Results for crystals that contain iron: maximum atomic spin moment, formation energy and band gap on the k-point mesh

The following table holds results for 8 crystals that contain iron, namely their maximum atomic spin moment, formation energy and band gap on the k-point mesh. These were computed with PBE+U in VASP 6.6.1. A gap below 0.1 eV counts as zero.

| crystal | max. spin moment of an atom (μB) | formation energy (eV/atom) | gap on the k-point mesh (eV) |
|---|---|---|---|
| TiFeO3 (R-3) | 3.7 | -2.72 | 2.20 |
| FeSiO3 (C2/c) | 3.8 | -2.58 | 2.85 |
| Fe2Co3O5 (C2/m) | 3.8 | -1.28 | 1.20 |
| VFe2O5 (Cmcm) | 4.3 | -1.96 | 1.37 |
| LiFe2P2O8 (Cm) | 4.3 | -2.40 | 1.94 |
| Mn2FeSO7 (Cm) | 4.4 | -1.83 | 0.00 |
| Fe2AgF6 (P4_2nm) | 4.4 | -2.30 | 1.67 |
| Mn3FeSn2O8 (C2/m) | 4.6 | -1.94 | 0.11 |

As a general tendency, the formation energy and the band gap on the k-point mesh move in opposite directions: crystals whose formation energy is higher usually have a smaller band gap on the k-point mesh. One exception is FeSiO3 compared with TiFeO3: its formation energy is higher, -2.58 eV/atom against -2.72 eV/atom, but its band gap on the k-point mesh of 2.85 eV is larger than the 2.20 eV of TiFeO3. For VFe2O5 the formation energy is -1.96 eV/atom, and for Mn3FeSn2O8 it is -1.94 eV/atom, which is almost the same. The band gap on the k-point mesh, on the other hand, is 1.37 eV for VFe2O5 and 0.11 eV for Mn3FeSn2O8. The band gap on the k-point mesh ranges from 0.00 eV for Mn2FeSO7 to 2.85 eV for FeSiO3.